# Table of bulk modulus and volume per atom for crystals of space group P-43m

This table gives bulk modulus and volume per atom for 20 crystals of space group P-43m, all values calculated with PET-OMat-S in UPET.

| crystal | bulk modulus (GPa) | volume per atom (Å³) |
|---|---|---|
| Hf3SnC4 | 137 | 16.225 |
| In4SbAs3 | 45 | 31.349 |
| Mn3ZnTe4 | 41 | 31.647 |
| Si3As4 | 55 | 22.089 |
| Ge3As4 | 42 | 24.174 |
| Sc4Au4GeSn3 | 90 | 22.450 |
| CrReO4 | 30 | 14.686 |
| Na3CaYS4 | 38 | 27.531 |
| Sc4Au4Ge3Sn | 91 | 21.291 |
| Mg4OsN4 | 128 | 12.734 |
| Li3VS4 | 12 | 26.503 |
| RbK3Na4Se4 | 20 | 34.038 |
| Si5Sn3 | 61 | 25.795 |
| AlGa3Sb4 | 47 | 30.081 |
| Al3GaSb4 | 49 | 30.200 |
| SiSn3C4 | 142 | 14.710 |
| ZrTi3Co4Sb4 | 133 | 17.541 |
| AlB3As4 | 104 | 16.375 |
| Sn3As4 | 37 | 29.122 |
| VMn3Fe4Co4Si4 | 209 | 11.077 |

In most cases the bulk modulus is lower where the volume per atom is larger. Although the volume per atom of Si5Sn3 is larger than that of CrReO4 (25.795 Å³ against 14.686 Å³), its bulk modulus is higher (61 GPa against 30 GPa). In the series Si3As4 22.089 Å³, Ge3As4 24.174 Å³, Sn3As4 29.122 Å³, where one element moves down a group of the periodic table, the volume per atom rises at each step. Whether each of these crystals can be made is not shown by such calculations. Some of them exist only on paper.